## Sheets that contain bismuth: calculated energy above the bulk and band gap

We calculate the energy above the bulk and band gap of 9 sheets that contain bismuth with rVV10, using VASP, and collect the results in the table below.

| crystal | form | energy above the bulk (J/m²) | band gap (eV) |
|---|---|---|---|
| Bi4Se3S3 | 2 layers | 0.602 | 1.0 |
| BiSe2 | 2 layers | 0.586 | 0.8 |
| ScBiSb2Te6 | 2 layers | 0.442 | 0.4 |
| SnBiSbTe4 | single layer | 0.434 | 0.7 |
| SnBiSbSe4 | 2 layers | 0.419 | 0.3 |
| GeBi2Te2S2 | single layer | 0.414 | 0.8 |
| Bi2Te3 | 3 layers | 0.406 | 0.4 |
| GeBiTe3 | 2 layers | 0.378 | 0.4 |
| InBiI2Br4 | 3 layers | 0.248 | 1.9 |

InBiI2Br4 has the largest band gap in the table, 1.9 eV, and SnBiSbSe4 has the smallest, 0.3 eV. The band gap and the energy above the bulk show no clear relation in this table. The 5 crystals that contain tellurium have a mean band gap of 0.5 eV. The others average 1.0 eV.